Here we look at 14 crystals that contain molybdenum. Their longitudinal speed of sound, bulk modulus, mean nearest-neighbour distance and Debye temperature were calculated with r2SCAN in the unnamed plane-wave code and are given in the table.

<table>
<tr><th>crystal</th><th>longitudinal speed of sound (km/s)</th><th>bulk modulus (GPa)</th><th>mean nearest-neighbour distance (Å)</th><th>elastic Debye temperature (K)</th></tr>
<tr><td>TiCu2Mo (Pmmm)</td><td>5.372</td><td>174.2</td><td>2.59</td><td>336.9</td></tr>
<tr><td>Nb5WMo4 (P4/mmm)</td><td>5.700</td><td>228.5</td><td>2.79</td><td>362.3</td></tr>
<tr><td>AgIrWMo (Pmm2)</td><td>5.215</td><td>270.7</td><td>2.75</td><td>366.4</td></tr>
<tr><td>TaWMo2 (Heusler)</td><td>5.481</td><td>269.6</td><td>2.76</td><td>381.2</td></tr>
<tr><td>NbWMo2 (P2/m)</td><td>5.853</td><td>258.7</td><td>2.75</td><td>406.0</td></tr>
<tr><td>NbMo2 (I4/mmm)</td><td>6.245</td><td>239.6</td><td>2.75</td><td>427.3</td></tr>
<tr><td>WMoC (R3m)</td><td>6.183</td><td>316.2</td><td>2.12</td><td>467.1</td></tr>
<tr><td>VMoSiGe3 (Cm)</td><td>6.840</td><td>169.5</td><td>2.62</td><td>578.3</td></tr>
<tr><td>Ta2MoN3 (P-6m2)</td><td>6.950</td><td>358.5</td><td>2.21</td><td>597.5</td></tr>
<tr><td>W2MoO9 (Cmmm)</td><td>7.843</td><td>188.0</td><td>1.90</td><td>616.3</td></tr>
<tr><td>W2MoC3 (P-6m2)</td><td>7.555</td><td>389.8</td><td>2.20</td><td>688.6</td></tr>
<tr><td>WMo3N4 (P-6m2)</td><td>7.938</td><td>372.5</td><td>2.16</td><td>712.2</td></tr>
<tr><td>NbMoCN (P3m1)</td><td>8.443</td><td>329.4</td><td>2.19</td><td>731.4</td></tr>
<tr><td>TiMoC2 (P4/mmm)</td><td>9.406</td><td>311.4</td><td>2.16</td><td>863.1</td></tr>
</table>

- The mean nearest-neighbour distance and the Debye temperature mostly move in opposite directions here.
- Not every pair fits. W2MoC3 has a mean nearest-neighbour distance of 2.20 Å and WMoC one of 2.12 Å, so the mean nearest-neighbour distance of W2MoC3 is larger, but the Debye temperature of W2MoC3 is higher: 688.6 K, compared with 467.1 K for WMoC.
- Compare TiCu2Mo and VMoSiGe3. Their mean nearest-neighbour distances are close, at 2.59 Å and 2.62 Å, while the Debye temperature is 336.9 K for TiCu2Mo and 578.3 K for VMoSiGe3.